Calculated mean nearest-neighbour distance, density and minimum direct gap for crystals that contain selenium

I ran MS-B86bl calculations in VASP 6.6.1 for 12 crystals that contain selenium, and the table collects the resulting mean nearest-neighbour distance, density and minimum direct gap. The mean atomic mass is not a result of the calculations. I read it off the formula.

```
crystal           mean atomic mass (u)  mean nearest-neighbour distance (Å)  density (g/cm³)  minimum direct gap (eV)
CaSe (CsCl type)                 59.52                               3.1859            3.971                     1.26
SrSe (CsCl type)                 83.30                               3.3313            4.860                     1.84
ZnHgSeS (P3m1)                   94.25                               2.4402            6.305                     0.44
BaSe (CsCl type)                108.15                               3.4702            5.583                     1.86
Ca3SeS2 (P-3m1)                  43.89                               2.9156            2.906                     3.40
CdSe (R3m)                       95.69                               2.6753            5.385                     0.87
Cd3Te2Se (Imm2)                 111.90                               2.7377            5.556                     0.74
LiNbSe3 (R3c)                    67.35                               2.4775            4.901                     1.02
Ba3SeS2 (P-3m1)                  92.51                               3.2598            4.388                     2.70
Zn3Te2Se (Imm2)                  88.39                               2.5364            5.461                     1.25
LiAlSe2 (I-42d)                  47.97                               2.4580            3.325                     3.60
Sr3SeS2 (P-3m1)                  67.66                               3.0830            3.792                     3.30
```

LiAlSe2 has the largest minimum direct gap here (3.60 eV), while ZnHgSeS sits at the other end with 0.44 eV. Crystals with a larger minimum direct gap mostly turn out to have a lower density. BaSe and LiNbSe3 break the pattern. With 1.86 eV, BaSe has the larger minimum direct gap (against 1.02 eV for LiNbSe3), while its density of 5.583 g/cm³ is higher than the 4.901 g/cm³ of LiNbSe3. The minimum direct gap barely separates CaSe (1.26 eV) from Zn3Te2Se (1.25 eV). The density does, at 3.971 g/cm³ against 5.461 g/cm³.